Computed mean nearest-neighbour distance, elastic constant C13 and bulk modulus of selected crystals of space group I4/mmm

Listed below are the mean nearest-neighbour distance, elastic constant C13 and bulk modulus of 7 crystals of space group I4/mmm. All values were obtained from PBEsol calculations in VASP 6.6.1.

| crystal | mean nearest-neighbour distance (Å) | C13 (GPa) | bulk modulus (GPa) |
|---|---|---|---|
| Au3Sn | 2.95 | 123.58 | 128.1 |
| Au8Pt | 2.85 | 175.58 | 185.9 |
| SrCd2Si2 | 2.71 | 48.56 | 61.3 |
| Ca4Bi2O | 2.69 | 26.35 | 49.3 |
| SrRu2P2 | 2.50 | 54.46 | 94.6 |
| ScCo2Si2 | 2.35 | 113.03 | 171.3 |
| YAg2B2C | 1.95 | 93.13 | 149.1 |

Among the listed crystals, the bulk modulus is highest for Au8Pt (185.9 GPa) and lowest for Ca4Bi2O (49.3 GPa). For most pairs of crystals in the table, the one with the higher bulk modulus also has the higher elastic constant C13. ScCo2Si2 and Au3Sn do not follow this trend. ScCo2Si2 has the higher bulk modulus (171.3 GPa against 128.1 GPa), but its elastic constant C13 is lower (113.03 GPa against 123.58 GPa).